Using HSE06 as implemented in VASP, we computed the net spin moments per atom of 15 crystals that contain gallium, and the table shows them side by side. Before these calculations, the crystal structures were relaxed with r2SCAN. No calculation is behind the mean atomic mass. The formula of each crystal determines it.

```
crystal        structure  net moment per atom (μB)  mean atomic mass (u)
Li2Mn3GaO8          R-3m                       0.6                    27
TiGaO3               R3c                       0.2                    33
VGaO3                R3c                       0.4                    34
V4GaS8             F-43m                       0.4                    41
GaInCuO4             R3m                       0.1                    45
ZnGa2In2CuO8          Pm                       0.1                    45
AlGaFe2Co4        P4/mmm                       1.3                    56
GaFe3         Cu3Au type                       2.0                    59
GaFeCo2          Heusler                       1.4                    61
Ba2GaOsO6          Fm-3m                       0.3                    63
V4GaSe8            F-43m                       0.4                    70
Mn2GaAgSe4         I-42m                       1.2                    75
MnGaSe2I            P2/m                       0.0                    82
V4GaTe8            F-43m                       0.5                   100
MnGaTe2I            P2/m                       0.0                   101
```

In this table, net spin moment per atom and mean atomic mass show no clear relation. Those that contain iron, 3 in all, reach a mean net spin moment per atom of 1.6 μB, while the remaining crystals average 0.3 μB.